### Table of c/a ratio and volume per atom for crystals with the hcp structure

Each of the 7 crystals with the hcp structure in this table has its c/a ratio and volume per atom given, calculated with PBEsol in the unnamed code.

```
crystal    c/a  volume per atom (Å³)
Be       1.574                  7.83
Zn       1.767                 14.01
Co       1.615                 10.38
Hf       1.583                 21.61
Os       1.578                 13.89
Fe       1.582                  9.81
Y        1.552                 31.34
```

The volume per atom ranges from 7.83 Å³ for Be up to 31.34 Å³ for Y. Knowing the volume per atom of a crystal in this table tells us little about its c/a ratio.